Band gaps across a set of crystals of space group R-3m

The table summarizes revPBE results from SIESTA 5.4.2 for the band gaps of 7 crystals of space group R-3m. The mean atomic mass in the table requires no calculation, since it follows from the formula.

| crystal | mean atomic mass (u) | band gap (eV) |
|---|---|---|
| Zr3HfO8 | 48.35 | 3.28 |
| KLaTe2 | 108.30 | 1.75 |
| CdPbS2 | 95.93 | 1.04 |
| CdPbSe2 | 119.39 | 0.64 |
| Ni4RuSi10 | 41.11 | 0.00 |
| Ni2Cu2Ir | 87.34 | 0.00 |
| CdPbTe2 | 143.70 | 0.00 |

For the series CdPbS2 1.04 eV, CdPbSe2 0.64 eV, CdPbTe2 0.00 eV, where only one element changes down a group, the band gap goes down at every step. The band gap does not follow the mean atomic mass in any clear way across this set.

One should expect the band gaps from revPBE to fall below measured ones in most cases.